Listed below are mean nearest-neighbour distance, surface energy, density of states near the Fermi level and work function for 7 films with (001) faces that contain tellurium. None of the values is measured, since all come from PBE calculations in GPAW.

| crystal | crystal structure | film | mean nearest-neighbour distance (Å) | surface energy (J/m²) | DOS within 0.2 eV of the Fermi level (states/eV per atom) | work function (eV) |
|---|---|---|---|---|---|---|
| CrGeTe2(001) | Pnnm | 4.1 Å | 2.7456 | 0.199 | 0.3 | 4.3 |
| PtBiTe(001) | P2_13 | 10.1 Å | 2.7286 | 0.375 | 0.4 | 4.3 |
| InTe(001) | rock salt | 15.7 Å | 3.1033 | 0.188 | 0.5 | 4.5 |
| ReTe2(001) | Pa-3 | 9.8 Å | 2.6393 | 0.513 | 0.6 | 4.6 |
| Te(001) | Pm-3m | 6.4 Å | 3.1555 | 0.218 | 0.8 | 4.6 |
| ZrTe(001) | Pnma | 10.6 Å | 2.8713 | 1.040 | 0.9 | 3.8 |
| Ti5Te4(001) | I4/m | 5.6 Å | 2.7167 | 0.979 | 1.0 | 3.9 |

In most cases, a higher surface energy goes with a higher density of states near the Fermi level. One exception concerns CrGeTe2(001) and InTe(001). Of the two, CrGeTe2(001) has the higher surface energy, at 0.199 J/m² compared with 0.188 J/m². Its density of states near the Fermi level of 0.3 states/eV per atom is nevertheless lower than the 0.5 states/eV per atom found for InTe(001).